### Crystals that contain nitrogen, calculated minimum direct gap, minimum optical phonon frequency and maximum zone-centre phonon frequency without LO shift

Table lists 10 crystals that contain nitrogen with minimum direct gap, minimum optical phonon frequency and maximum zone-centre phonon frequency without LO shift, calculated with LDA in CP2K 2026.2.

```
crystal	structure	minimum direct gap (eV)	min. optical phonon at Γ (cm⁻¹)	max. phonon at Γ, no LO shift (cm⁻¹)
B4PN3	P-6m2	0.3	-489.8	1680.3
BN	R3m	4.6	750.3	1394.5
AlB3P2N2	P-6m2	0.6	44.7	1169.9
AlBN2	P-4m2	3.0	435.5	961.7
AlBPN	P3m1	1.5	184.8	868.0
YAl2GaN4	P3m1	2.4	63.3	803.4
Sc2InN3	P-3m1	2.0	122.5	630.4
YInN2	P-4m2	1.6	132.6	575.7
GaInN2	R-3m	0.5	129.2	572.2
ScIn3N4	Pm-3m	0.9	118.1	502.5
```

Range of minimum direct gap: from 0.3 eV for B4PN3 to 4.6 eV for BN. Where the minimum direct gap is larger, the minimum optical phonon frequency is mostly higher too.

Counterexample: minimum direct gap of YAl2GaN4 is larger than that of AlBPN (2.4 eV, 1.5 eV), yet the minimum optical phonon frequency of YAl2GaN4 is lower (63.3 cm⁻¹, 184.8 cm⁻¹). ScIn3N4 against GaInN2 is a further case. The minimum direct gap of ScIn3N4 is larger (0.9 eV against 0.5 eV), while its minimum optical phonon frequency, at 118.1 cm⁻¹, is lower than the 129.2 cm⁻¹ found for GaInN2. 3 crystals contain phosphorus. Their mean minimum direct gap is 0.8 eV, against 2.1 eV for the rest. The phonon frequencies are tabulated below, with imaginary frequencies written as negative numbers. A structure with one or more of these is not stable in this form.